**Substitution energy and density of states near the Fermi level of point defects in crystals that contain carbon**

The substitution energy and density of states near the Fermi level given here for 9 point defects in crystals that contain carbon are calculated values, obtained with PBE in GPAW.

```
crystal    crystal structure                                                                 defect  substitution energy (eV)  DOS within 0.4 eV of the Fermi level (states/eV per atom)
HfC                 P6_3/mmc                                             Sn-doped, cell of 32 atoms                     4.210                                                        0.1
ZrTaC2                P4/mmm    Mo-doped, −1.6% biaxial strain in the (001) plane, cell of 32 atoms                     1.552                                                        0.3
SiGe6C                  P3m1                                             Bi-doped, cell of 32 atoms                     1.354                                                        0.1
HfTiC2                  Pmmn                                             Mo-doped, cell of 32 atoms                     1.287                                                        0.2
HfNbC2                  Pmmm    Ti-doped, +0.8% biaxial strain in the (100) plane, cell of 32 atoms                     0.282                                                        0.3
SiGe4C                  P3m1                                             Ga-doped, cell of 24 atoms                     0.174                                                        0.1
W2C                    P-31m                                              N-doped, cell of 27 atoms                     0.073                                                        0.6
Ti2AlC              P6_3/mmc                                             Ga-doped, cell of 32 atoms                    -0.188                                                        0.4
Zr4AlCdC2              P-6m2  Ga-doped, −0.75% biaxial strain in the (0001) plane, cell of 32 atoms                    -0.266                                                        0.5
```

Values of substitution energy extend from -0.266 eV, calculated for Ga-doped Zr4AlCdC2, up to 4.210 eV, calculated for Sn-doped HfC. As a rule, crystals whose density of states near the Fermi level is higher have a lower substitution energy. The tendency is not followed by Mo-doped ZrTaC2 and Ga-doped SiGe4C. Although the density of states near the Fermi level of Mo-doped ZrTaC2 is higher (0.3 states/eV per atom against 0.1 states/eV per atom), its substitution energy is higher than that of Ga-doped SiGe4C (1.552 eV against 0.174 eV). The mean substitution energy is 1.926 eV among the 3 crystals that contain hafnium and 0.450 eV among the others. Defect energies are stated for neutral defects, with atoms exchanged with the pure elements.